A look at volume per atom, density and band gap in crystals that contain selenium

For 11 crystals that contain selenium, the volume per atom, density and band gap shown below come from calculations with LAK, run in VASP 6.6.1. No calculation was needed for the mean atomic mass, which the formula determines.

| crystal | structure | volume per atom (Å³) | density (g/cm³) | mean atomic mass (u) | band gap (eV) |
|---|---|---|---|---|---|
| BiPSe4 | Cmcm | 32.81 | 4.7 | 92.64 | 0.892 |
| Na2MgSe2 | P-4m2 | 27.83 | 2.7 | 45.65 | 3.057 |
| Mg3Cd3Se5S | P31m | 27.80 | 4.2 | 69.76 | 2.139 |
| ZnHg3Se2S2 | P3m1 | 27.52 | 6.7 | 111.15 | 0.000 |
| AlGaCdSe4 | I-4 | 27.21 | 4.6 | 75.00 | 2.370 |
| Al2SeS | Pmn2_1 | 25.24 | 2.7 | 41.25 | 2.287 |
| MgZnSe2 | R3m | 25.16 | 4.1 | 61.91 | 2.540 |
| NaSc2AgTe2Se2 | P4/mmm | 25.09 | 5.2 | 79.24 | 0.000 |
| LiInSe2 | R-3m | 22.64 | 5.1 | 69.93 | 1.560 |
| IrSe2 | rutile | 21.54 | 9.0 | 116.72 | 0.000 |
| LaInAg2Se2O2 | P4mm | 20.24 | 6.8 | 82.43 | 0.000 |

As a rule, the density falls as the band gap rises in this table. The tendency has exceptions, among them MgZnSe2 and Al2SeS. Although the band gap of MgZnSe2 is larger, at 2.540 eV against 2.287 eV, its density is higher: 4.1 g/cm³ against 2.7 g/cm³.